The table gives calculated density of states near the Fermi level and maximum atomic spin moment for 11 point defects in crystals that contain nickel. The calculations were done in VASP 6.6.1 at the r2SCAN+rVV10 level. The geometries were relaxed first, using PBEsol, and then kept fixed for these calculations.

```
crystal      crystal structure                                                             defect  DOS within 0.4 eV of the Fermi level (states/eV per atom)  max. spin moment of an atom (μB)
Cr3NiSb4                 P-3m1                                                           6.25% As                                                      0.460                               3.4
MnFe2Ni5Pt4               P4mm                                                             20% Au                                                      0.615                               3.8
CaNi2              cubic Laves                                                             25% Mn                                                      0.486                               3.7
FeNi                      R-3m                                   O interstitial, cell of 33 atoms                                                      0.794                               2.8
FeNiPd2                   P2/m  Ni-on-Pd antisite (next to 2 Fe, 4 Ni and 6 Pd), cell of 32 atoms                                                      0.795                               3.3
Ni5Pt2                    R-3m                                                             20% Fe                                                      0.898                               3.0
Al3Ni2Cu                  P4mm                                         Mn-doped, cell of 24 atoms                                                      0.378                               2.4
FeCo2Ni4Pt               P-4m2                                Pt-on-Fe antisite, cell of 32 atoms                                                      0.829                               3.0
FeCoNiPt                  Pmmm                                                             25% Cu                                                      0.499                               3.2
MnNiP                    P-62m                                                           16.7% Pt                                                      0.547                               3.1
Fe5Ni3Pt2               P4/mmm                                                             20% Ru                                                      0.785                               3.0
```

The maximum atomic spin moment ranges from 2.4 μB for Mn-doped Al3Ni2Cu up to 3.8 μB for MnFe2Ni5Pt4 with 20% Au. We looked for a link between the maximum atomic spin moment and the density of states near the Fermi level, but in this table there is no clear one.